### Crystals of space group Fm-3m that contain oxygen: formation energy, minimum direct gap and lattice parameter a

The table lists formation energy, minimum direct gap and lattice parameter a for 16 crystals of space group Fm-3m that contain oxygen, calculated with HSE06 in VASP. Unlike the other columns, the mean atomic mass comes from the formula alone.

| crystal | formation energy (eV/atom) | mean atomic mass (u) | minimum direct gap (eV) | a (Å) |
|---|---|---|---|---|
| SrGe2PbO6 | -1.8301 | 53.61 | 1.893 | 7.6361 |
| Ba6GeO8 | -2.3891 | 68.31 | 2.169 | 10.6246 |
| Sr2VAlO6 | -2.9455 | 34.92 | 2.745 | 7.5777 |
| Mg2NbAlO6 | -2.5217 | 26.45 | 3.157 | 7.5381 |
| ScTaPb2O6 | -2.4352 | 73.63 | 3.668 | 8.1304 |
| NbAlPb2O6 | -2.2175 | 63.03 | 3.760 | 7.8268 |
| Ba2BiAsO6 | -2.0016 | 65.46 | 3.959 | 8.3165 |
| Ba2HfTiO6 | -3.4169 | 59.70 | 3.997 | 8.1277 |
| Ca6GeO8 | -2.8033 | 29.41 | 4.367 | 9.4182 |
| Ca2NbAlO6 | -3.1095 | 29.60 | 4.612 | 7.6558 |
| Sr2NbAlO6 | -3.1542 | 39.11 | 4.612 | 7.7725 |
| Ba2ScTaO6 | -3.3637 | 59.66 | 4.675 | 8.2272 |
| Ca2ScTaO6 | -3.2315 | 40.21 | 4.761 | 8.0115 |
| Ba2TaAlO6 | -3.1496 | 57.86 | 5.192 | 7.9555 |
| Sr2TaAlO6 | -3.2110 | 47.92 | 5.212 | 7.7845 |
| Ba2ZrSnO6 | -2.9139 | 58.06 | 5.987 | 8.3112 |

Ba2ZrSnO6 has the largest minimum direct gap in the table, 5.987 eV. The smallest minimum direct gap, 1.893 eV, belongs to SrGe2PbO6. In most cases, the minimum direct gap decreases as the formation energy increases. The trend does not hold for Ba2ZrSnO6 and Ba2HfTiO6. With -2.9139 eV/atom against -3.4169 eV/atom, the formation energy of Ba2ZrSnO6 is higher, while its minimum direct gap, 5.987 eV against 3.997 eV, is larger. Similar formation energy does not mean similar minimum direct gap: Sr2VAlO6 and Ba2ZrSnO6 have -2.9455 eV/atom and -2.9139 eV/atom, but 2.745 eV and 5.987 eV. Separating the 3 crystals that contain germanium gives a mean minimum direct gap of 2.810 eV for them and 4.334 eV for the rest.